## The density and volume per atom of crystals of space group P-3m1 that contain carbon from calculation

We calculated the density and volume per atom of 13 crystals of space group P-3m1 that contain carbon with PET-OMat-S, using UPET, and collected the results in the table below. Unlike the other columns, the mean atomic mass was derived from the formula rather than calculated.

| crystal | density (g/cm³) | mean atomic mass (u) | volume per atom (Å³) |
|---|---|---|---|
| TiAl4C4 | 3.335 | 23 | 11.277 |
| ZrAl4C4 | 3.822 | 27 | 11.934 |
| K2PtC2 | 4.015 | 59 | 24.595 |
| LiCuB2C2 | 4.047 | 19 | 7.941 |
| Ti5VC4 | 4.667 | 34 | 12.038 |
| Ti4V2CN | 5.043 | 40 | 13.146 |
| Ti4Nb2CN | 5.858 | 50 | 14.290 |
| VCr5C4 | 6.082 | 36 | 9.800 |
| Ti4In2CN | 6.221 | 56 | 14.920 |
| Ti4Ta2CN | 8.472 | 72 | 14.195 |
| MgTl2C2 | 8.773 | 91 | 17.304 |
| ZrTa2C3 | 11.511 | 82 | 11.760 |
| Ta5VC6 | 13.069 | 86 | 10.882 |

The extremes of the density were 13.069 g/cm³ for Ta5VC6 and 3.335 g/cm³ for TiAl4C4. Crystals with a higher density mostly showed a higher mean atomic mass as well. One deviation concerned VCr5C4 and K2PtC2. Although VCr5C4 had the higher density, with 6.082 g/cm³ against 4.015 g/cm³, its mean atomic mass (36 u) was lower than that of K2PtC2 (59 u). The comparison of K2PtC2 and VCr5C4 showed that the heavier atoms of K2PtC2 were outweighed by the room they occupied. Its volume per atom was 24.595 Å³, against 9.800 Å³, and since density is mean atomic mass divided by volume per atom, K2PtC2 was the less dense of the two. The density increased monotonically down the group in the series Ti4V2CN 5.043 g/cm³, Ti4Nb2CN 5.858 g/cm³, Ti4Ta2CN 8.472 g/cm³.